For 10 crystals of space group F222 that contain silicon I calculated the volume per atom, transverse speed of sound and shear modulus with PET-OMat-S, using UPET 0.3.1. The results are in the table below.

```json
[
  {"crystal": "TiVSi4", "volume per atom (Å³)": 13.46, "transverse speed of sound (km/s)": 5.253, "shear modulus (GPa)": 119.76},
  {"crystal": "TiNbSi4", "volume per atom (Å³)": 14.50, "transverse speed of sound (km/s)": 4.902, "shear modulus (GPa)": 116.28},
  {"crystal": "ScVSi4", "volume per atom (Å³)": 14.55, "transverse speed of sound (km/s)": 4.686, "shear modulus (GPa)": 87.00},
  {"crystal": "TiTaSi4", "volume per atom (Å³)": 14.45, "transverse speed of sound (km/s)": 4.218, "shear modulus (GPa)": 116.23},
  {"crystal": "VMoSi2Ge2", "volume per atom (Å³)": 14.22, "transverse speed of sound (km/s)": 4.025, "shear modulus (GPa)": 109.80},
  {"crystal": "HfTiSi4", "volume per atom (Å³)": 15.27, "transverse speed of sound (km/s)": 3.849, "shear modulus (GPa)": 91.15},
  {"crystal": "NbMoSi2Ge2", "volume per atom (Å³)": 15.10, "transverse speed of sound (km/s)": 3.840, "shear modulus (GPa)": 105.46},
  {"crystal": "TiTaSi2Ge2", "volume per atom (Å³)": 15.40, "transverse speed of sound (km/s)": 3.606, "shear modulus (GPa)": 99.20},
  {"crystal": "HfTiSi2Ge2", "volume per atom (Å³)": 16.21, "transverse speed of sound (km/s)": 3.398, "shear modulus (GPa)": 84.34},
  {"crystal": "HfSiGe", "volume per atom (Å³)": 17.09, "transverse speed of sound (km/s)": 3.050, "shear modulus (GPa)": 84.11}
]
```

As a rule, the larger the volume per atom, the lower the transverse speed of sound, although the trend is not strict. One case against the trend: for TiNbSi4 the volume per atom is 14.50 Å³ and the transverse speed of sound is 4.902 km/s, for VMoSi2Ge2 the volume per atom is 14.22 Å³ and the transverse speed of sound is 4.025 km/s. The larger volume per atom here comes with the higher transverse speed of sound. TiVSi4 13.46 Å³, TiNbSi4 14.50 Å³, TiTaSi4 14.45 Å³: here the volume per atom shows no steady trend down the group.